Densities of states near the Fermi level of crystals that contain sulfur from calculation

We calculate the densities of states near the Fermi level of 11 crystals that contain sulfur with HSE06, using the unnamed code, and collect the results in the table below. A separate r2SCAN relaxation fixed the crystal structures before this step. Note the difference in origin: the calculations give the other values, while the formula gives the mean atomic mass.

| crystal | structure | mean atomic mass (u) | DOS within 0.2 eV of the Fermi level (states/eV per atom) |
|---|---|---|---|
| Cu2PS4 | I-42m | 40.90 | 0.73 |
| VS | WC type | 41.50 | 0.59 |
| V5S4 | I4/m | 42.55 | 0.39 |
| ScPS2 | C2/c | 35.01 | 0.34 |
| SrPdS2O | Cmcm | 54.83 | 0.31 |
| Zr2S | CdI2 type | 71.50 | 0.27 |
| ScAsS2 | C2/c | 46.00 | 0.23 |
| Sc2GeS | R-3m | 48.65 | 0.17 |
| ScBiS2 | C2/c | 79.51 | 0.12 |
| HfS | WC type | 105.28 | 0.05 |
| Hg2TeS | R3m | 140.21 | 0.04 |

You can see a tendency for the mean atomic mass to be lower where the density of states near the Fermi level is higher. VS does not fit this tendency: its density of states near the Fermi level is higher than that of ScPS2 (0.59 states/eV per atom against 0.34 states/eV per atom), yet its mean atomic mass is higher, 41.50 u against 35.01 u.

The trend also fails for SrPdS2O and ScAsS2. Here SrPdS2O reaches a higher density of states near the Fermi level than ScAsS2 does (0.31 states/eV per atom and 0.23 states/eV per atom), while the mean atomic mass of SrPdS2O is higher than that of ScAsS2 (54.83 u and 46.00 u). Cu2PS4 has the highest density of states near the Fermi level in the table, 0.73 states/eV per atom, and Hg2TeS has the lowest, 0.04 states/eV per atom.